Crystals that contain fluorine: Debye temperature, band gap and formation energy

Take 9 crystals that contain fluorine. Their Debye temperature, band gap and formation energy were worked out with PBE in Quantum ESPRESSO, and that is what the table shows.

```
crystal              elastic Debye temperature (K)  band gap (eV)  formation energy (eV/atom)
Cs2CdCl2F2 (I4/mmm)                         148.77            3.4                       −2.04
K4IF3 (Pm-3m)                               216.99            4.5                       −2.17
AgBF4 (Cmcm)                                178.48            3.1                       −2.29
Cs2CdF4 (I4/mmm)                            194.18            4.0                       −2.52
BaSr3Cl4F4 (I4mm)                           270.01            5.8                       −3.26
BaSrCl2F2 (Imma)                            247.92            5.7                       −3.27
Ba3SrCl4F4 (I4mm)                           237.49            5.5                       −3.28
NaYF4 (R-3m)                                386.05            6.7                       −3.66
LaOF (half-Heusler)                         371.16            4.9                       −3.81
```

Looking across the table, a higher Debye temperature tends to come with a larger band gap. Compare LaOF with BaSrCl2F2. The Debye temperature is higher for LaOF (371.16 K against 247.92 K), but the band gap of LaOF is smaller (4.9 eV against 5.7 eV). NaYF4 comes out with the highest Debye temperature in the table, 386.05 K, while Cs2CdCl2F2 has the lowest, 148.77 K.

Some of these crystals exist only on paper, and calculations of this kind don't show whether all of them can be made.